Here we look at 10 films with (11-20) faces. For each one, the table gives the electron affinity and minimum direct gap as calculated with LDA using VASP. The structures used here were relaxed beforehand with a different method, PBEsol.

```
crystal          crystal structure             film  electron affinity (eV)  minimum direct gap (eV)
NaBiS2(11-20)                 R-3m            6.0 Å                    4.28                     0.45
MgGeSe3(11-20)                 R3c           13.2 Å                    5.60                     0.52
BaTlSiH(11-20)                P3m1            9.0 Å                    3.55                     0.64
SiSnC2(11-20)                  R3m           10.0 Å                    4.90                     0.65
GeSn(11-20)                   R-3m  6.5 Å, H-capped                    4.05                     0.95
In2TeC(11-20)                  R3m            3.9 Å                    4.20                     1.21
MgSnO3(11-20)                  R-3            7.9 Å                    5.76                     1.33
GaInSbAs(11-20)                R3m            4.3 Å                    4.02                     1.43
CdSnTeSe(11-20)                R3m            4.3 Å                    3.92                     1.81
AlGaO3(11-20)                  R-3            7.3 Å                    5.08                     2.29
```

Within this table, knowing the minimum direct gap of a crystal does not help to predict its electron affinity in any clear way. Among these crystals, AlGaO3(11-20) has the largest minimum direct gap (2.29 eV). The smallest value, 0.45 eV, is found for NaBiS2(11-20).